# Density and lattice parameter a for a set of crystals with the zinc-blende structure

The table below lists the density and lattice parameter a of 9 crystals with the zinc-blende structure, calculated with r2SCAN+D3(BJ) in VASP. The mean atomic mass column does not come from the calculations but from the chemical formula.

| crystal | density (g/cm³) | a (Å) | mean atomic mass (u) |
|---|---|---|---|
| MgO | 2.87 | 4.54 | 20.15 |
| GaF | 3.33 | 5.62 | 44.36 |
| TiAs | 4.38 | 5.71 | 61.39 |
| SnTe | 4.50 | 7.14 | 123.16 |
| BeTe | 5.09 | 5.63 | 68.31 |
| InAs | 5.61 | 6.08 | 94.87 |
| CuO | 5.99 | 4.45 | 39.77 |
| HgTe | 7.80 | 6.54 | 164.09 |
| TlB | 8.99 | 5.42 | 107.59 |

Looking down the columns, the crystals with the higher mean atomic mass usually also have the larger lattice parameter a. TlB and TiAs go against this. The mean atomic mass of TlB is higher (107.59 u against 61.39 u), but its lattice parameter a is smaller than that of TiAs (5.42 Å against 5.71 Å). The lattice parameter a ranges from 4.45 Å for CuO to 7.14 Å for SnTe. The 3 crystals that contain tellurium have a mean lattice parameter a of 6.44 Å, the others one of 5.30 Å.